Table of density and volume per atom for crystals of space group Pmm2 that contain nitrogen

The following table summarises density and volume per atom for 13 crystals of space group Pmm2 that contain nitrogen. The values were computed in VASP at the PBE+D3(BJ) level. Mean atomic masses were determined from the formulae and are not outputs of the calculations.

| crystal | density (g/cm³) | mean atomic mass (u) | volume per atom (Å³) |
|---|---|---|---|
| ZrHfBr2N2 | 6.0 | 76 | 21.162 |
| ZrSnN2Cl2 | 4.4 | 51 | 19.605 |
| HfTiN2Cl2 | 5.0 | 54 | 17.838 |
| Al2B2SbAsN2 | 3.8 | 38 | 16.369 |
| B4As2PN | 3.3 | 30 | 14.755 |
| Al2B2AsPN2 | 3.0 | 26 | 14.469 |
| Al2In3B3N8 | 4.3 | 34 | 13.252 |
| B3SbN4 | 3.3 | 26 | 13.106 |
| B2PN | 2.3 | 17 | 11.975 |
| Al3GaB4N8 | 3.0 | 19 | 10.737 |
| Al3B4AsN8 | 3.0 | 19 | 10.717 |
| B7SbN8 | 3.2 | 19 | 10.045 |
| BNO2 | 2.7 | 14 | 8.844 |

The density and the mean atomic mass tend to rise together, with a higher density usually accompanied by a higher mean atomic mass. One departure from this is found for B7SbN8 compared with Al2B2AsPN2. The density is higher for B7SbN8 (3.2 g/cm³ against 3.0 g/cm³), but the mean atomic mass is lower (19 u against 26 u). Since density equals mean atomic mass over volume per atom, the larger volume per atom of Al2B2AsPN2 (14.469 Å³, compared with 10.045 Å³ for B7SbN8) makes it the less dense crystal, even though its atoms are heavier. The density is highest for ZrHfBr2N2, with 6.0 g/cm³, and lowest for B2PN, with 2.3 g/cm³. If the table is divided, the 10 crystals that contain boron give a mean density of 3.2 g/cm³, and the others give 5.1 g/cm³.